**Crystals that contain bromine: band gap and net spin moment per atom**

Below are band gap and net spin moment per atom of 9 crystals that contain bromine. All values come from LDA (VWN) calculations in FLEUR. Structural relaxation preceded these calculations and was done with rev-vdW-DF2.

| crystal | band gap (eV) | net moment per atom (μB) |
|---|---|---|
| MnBr2 (R-3m) | 1.1 | 1.7 |
| MnBr2 (CdI2 type) | 1.1 | 1.7 |
| FeBr2 (CdI2 type) | 0.0 | 1.3 |
| MnZnBr4 (P2/m) | 1.1 | 0.8 |
| CrBr3 (R-3) | 1.1 | 0.8 |
| NiBr2 (CdI2 type) | 0.2 | 0.7 |
| NiBr2 (R-3m) | 0.2 | 0.7 |
| NiSnBr6 (R3) | 0.8 | 0.2 |
| MnBr2 (C2/m) | 1.3 | 0.0 |

The 3 crystals that contain nickel have a mean net spin moment per atom of 0.5 μB, the others one of 1.1 μB. No clear link between the band gap and the net spin moment per atom appears here.